## Computed densities of states near the Fermi level of crystals that contain silver

This table holds calculated values, not measured ones: the densities of states near the Fermi level of 15 crystals that contain silver, obtained with LDA in SIESTA. Before these calculations, I relaxed the crystal structures with r2SCAN. The mean atomic mass is given by the formula and does not depend on the calculations.

| crystal | DOS within 0.2 eV of the Fermi level (states/eV per atom) | mean atomic mass (u) |
|---|---|---|
| AgAuPb3 (C2) | 0.43 | 185.29 |
| AgAu3Pd2 (C2/m) | 0.34 | 151.94 |
| Ag3Au (P6_3/mmc) | 0.29 | 130.15 |
| Ag3Pt (P6_3/mmc) | 0.29 | 129.67 |
| InAg2AuPd (R3m) | 0.31 | 126.79 |
| Ag3Pd (P6_3/mmc) | 0.28 | 107.51 |
| AgPd (R-3m) | 0.48 | 107.15 |
| AgRu (R-3m) | 1.35 | 104.47 |
| NiAgPd4Sn2 (Pmmm) | 0.47 | 103.71 |
| Cu3Ag3Sn2 (Pm) | 0.23 | 93.96 |
| TiAg3 (P4/mmm) | 0.84 | 92.87 |
| Cu2AgSn (Amm2) | 0.26 | 88.42 |
| NiCuAgSn (R3m) | 0.43 | 87.20 |
| GaTlAg2O4 (P-3m1) | 0.22 | 69.23 |
| AlCoAg (half-Heusler) | 1.83 | 64.59 |

Of all the crystals here, AlCoAg has the highest density of states near the Fermi level (1.83 states/eV per atom), while GaTlAg2O4 has the lowest (0.22 states/eV per atom). In this table I see no clear relation between the density of states near the Fermi level and the mean atomic mass.